**Calculated volume per atom, minimum optical phonon frequency and elastic constant C11 of crystals that contain selenium**

For 11 crystals that contain selenium, the table gives volume per atom, minimum optical phonon frequency and elastic constant C11 as calculated with LDA in SIESTA.

```json
[
  {"crystal": "HfSeS", "structure": "P3m1", "volume per atom (Å³)": 21.9, "min. optical phonon at Γ (cm⁻¹)": 109.61, "C11 (GPa)": 142.27},
  {"crystal": "LiAl2AgSe4", "structure": "I-4", "volume per atom (Å³)": 23.0, "min. optical phonon at Γ (cm⁻¹)": 43.32, "C11 (GPa)": 69.23},
  {"crystal": "Bi2Se3", "structure": "R-3m", "volume per atom (Å³)": 27.9, "min. optical phonon at Γ (cm⁻¹)": 48.51, "C11 (GPa)": 101.40},
  {"crystal": "MgPbSeS", "structure": "P3m1", "volume per atom (Å³)": 29.9, "min. optical phonon at Γ (cm⁻¹)": 24.39, "C11 (GPa)": 48.37},
  {"crystal": "SnSeS", "structure": "P3m1", "volume per atom (Å³)": 23.3, "min. optical phonon at Γ (cm⁻¹)": 152.77, "C11 (GPa)": 121.07},
  {"crystal": "CuSe", "structure": "P4_2/mmc", "volume per atom (Å³)": 20.1, "min. optical phonon at Γ (cm⁻¹)": 97.04, "C11 (GPa)": 105.79},
  {"crystal": "Sc2Te2Se", "structure": "R-3m", "volume per atom (Å³)": 25.3, "min. optical phonon at Γ (cm⁻¹)": 61.36, "C11 (GPa)": 91.81},
  {"crystal": "GaInSe2", "structure": "R3m", "volume per atom (Å³)": 26.0, "min. optical phonon at Γ (cm⁻¹)": 45.58, "C11 (GPa)": 82.49},
  {"crystal": "GeSe2", "structure": "CdI2 type", "volume per atom (Å³)": 21.8, "min. optical phonon at Γ (cm⁻¹)": 127.70, "C11 (GPa)": 113.13},
  {"crystal": "GeTeSe", "structure": "P3m1", "volume per atom (Å³)": 24.2, "min. optical phonon at Γ (cm⁻¹)": 73.07, "C11 (GPa)": 75.95},
  {"crystal": "KNaSe", "structure": "P4/nmm", "volume per atom (Å³)": 29.3, "min. optical phonon at Γ (cm⁻¹)": 86.69, "C11 (GPa)": 38.39}
]
```

The minimum optical phonon frequency ranges from 24.39 cm⁻¹ for MgPbSeS to 152.77 cm⁻¹ for SnSeS. Minimum optical phonon frequency and elastic constant C11 tend to rise together, with a higher minimum optical phonon frequency mostly paired with a higher elastic constant C11. One exception is KNaSe. Its minimum optical phonon frequency is higher than that of GaInSe2, 86.69 cm⁻¹ against 45.58 cm⁻¹, but its elastic constant C11 is lower, 38.39 GPa against 82.49 GPa.